This page collects calculated density and volume per atom for 12 crystals that contain oxygen. The calculations used PBEsol+D4 in GPAW 26.7.0. The mean atomic mass follows directly from each formula.

| crystal | density (g/cm³) | mean atomic mass (u) | volume per atom (Å³) |
|---|---|---|---|
| PbO (P4/nmm) | 9.8 | 111.6 | 18.91 |
| CdO2 (CdI2 type) | 7.0 | 48.1 | 11.40 |
| SrNbO3 (cubic perovskite) | 5.9 | 45.7 | 12.80 |
| CuO (P4_2/mmc) | 6.2 | 39.8 | 10.67 |
| CoO (rock salt) | 6.9 | 37.5 | 9.03 |
| NiO (rock salt) | 7.1 | 37.3 | 8.77 |
| Ti2O (CdI2 type) | 5.2 | 37.2 | 11.84 |
| MnO (rock salt) | 5.6 | 35.5 | 10.44 |
| SiO2 (rutile) | 4.2 | 20.0 | 7.88 |
| SiO2 (R32) | 2.1 | 20.0 | 16.09 |
| SiO2 (P6_422) | 2.4 | 20.0 | 13.98 |
| MgO2 (R-3m) | 3.1 | 18.8 | 9.95 |

The density ranges from 2.1 g/cm³ for SiO2 (R32) to 9.8 g/cm³ for PbO. In this table, mean atomic mass and density tend to rise together. Compare SrNbO3 (mean atomic mass 45.7 u, density 5.9 g/cm³) with NiO (mean atomic mass 37.3 u, density 7.1 g/cm³). Here the crystal with the higher mean atomic mass has the lower density. Why is SrNbO3 less dense than NiO when its atoms are heavier? Its atoms take up more room. The volume per atom is 12.80 Å³ for SrNbO3 and 8.77 Å³ for NiO. Since density is mass over volume per atom, that is the full explanation. Averaged over the 3 crystals that contain silicon, the density is 2.9 g/cm³. For the rest it is 6.3 g/cm³.